### Computed shear modulus and minimum optical phonon frequency of selected crystals that contain cadmium

For 15 crystals that contain cadmium, shear modulus and minimum optical phonon frequency were computed at the PBE level using VASP and are summarized in the table.

| crystal | shear modulus (GPa) | min. optical phonon at Γ (cm⁻¹) |
|---|---|---|
| Cd2HgTe2S (P3m1) | 13.60 | 21.0 |
| ZnCdHg2Te4 (Pmm2) | 14.49 | 22.9 |
| MgCd2HgSe4 (Amm2) | 14.79 | 24.7 |
| ZnCdHgTe3 (Imm2) | 15.16 | 25.2 |
| BeCd2Te2Se (P3m1) | 17.02 | 26.2 |
| ZnCdHgTe3 (Cm) | 15.62 | 27.5 |
| Mg2CdHgSe4 (Pmm2) | 15.19 | 28.0 |
| MgZn2CdTe4 (Cm) | 16.78 | 35.2 |
| CdSn2S3 (P-3m1) | 23.19 | 43.2 |
| Y2CdSe4 (spinel) | 17.97 | 45.4 |
| CdAg2Pb (Pmm2) | 7.77 | 47.2 |
| Al2CdTe4 (spinel) | 18.45 | 55.6 |
| Ga2CdS4 (I-4) | 21.52 | 79.2 |
| In2CdO4 (spinel) | 44.32 | 83.0 |
| MgCdAg2 (Heusler) | 20.84 | 85.6 |

The data show a general trend of shear modulus rising with minimum optical phonon frequency. Compared with BeCd2Te2Se, CdAg2Pb has a higher minimum optical phonon frequency (47.2 cm⁻¹ against 26.2 cm⁻¹), while its shear modulus is lower (7.77 GPa against 17.02 GPa). Al2CdTe4 and CdSn2S3 also depart from the trend. Al2CdTe4 has the higher minimum optical phonon frequency (55.6 cm⁻¹ against 43.2 cm⁻¹), but its shear modulus is lower than that of CdSn2S3 (18.45 GPa against 23.19 GPa). The highest shear modulus is found for In2CdO4, the lowest shear modulus for CdAg2Pb.

Whether each of these crystals can be made is not addressed by calculations of this kind, and some exist only in computation.